The data set covers 10 films with (100) faces. For each of them the density of states near the Fermi level and work function were calculated in SIESTA with optB88-vdW, and the results are listed in the table. Structural relaxation was done in a separate, earlier step with PBEsol, and the values here were computed on the resulting structures.

| crystal | crystal structure | film | DOS within 0.2 eV of the Fermi level (states/eV per atom) | work function (eV) |
|---|---|---|---|---|
| PdPtSi(100) | C2/m | 9.8 Å | 0.3 | 4.775 |
| Zr2HfTi3N6(100) | C2/m | 9.3 Å | 0.4 | 2.744 |
| Nb2Te3(100) | C2/m | 12.4 Å | 0.5 | 4.669 |
| Al6Co(100) | I4/mmm | 7.0 Å | 0.6 | 3.824 |
| ReMo4(100) | C2/m | 19.1 Å | 0.8 | 3.862 |
| LiIr3(100) | Imm2 | 6.7 Å | 0.9 | 4.200 |
| Zr2Ga(100) | I4/mcm | 13.2 Å | 0.9 | 2.870 |
| Ta3Ga2(100) | P4/mbm | 3.4 Å | 1.0 | 4.301 |
| ZrFe2Si2(100) | I4/mmm | 5.7 Å | 1.1 | 4.500 |
| VIr3(100) | I4/mmm | 5.7 Å | 1.3 | 4.688 |

No clear trend connects the work function with the density of states near the Fermi level here. Nb2Te3(100) and VIr3(100) have nearly the same work function, 4.669 eV and 4.688 eV, but clearly different densities of states near the Fermi level, 0.5 states/eV per atom and 1.3 states/eV per atom.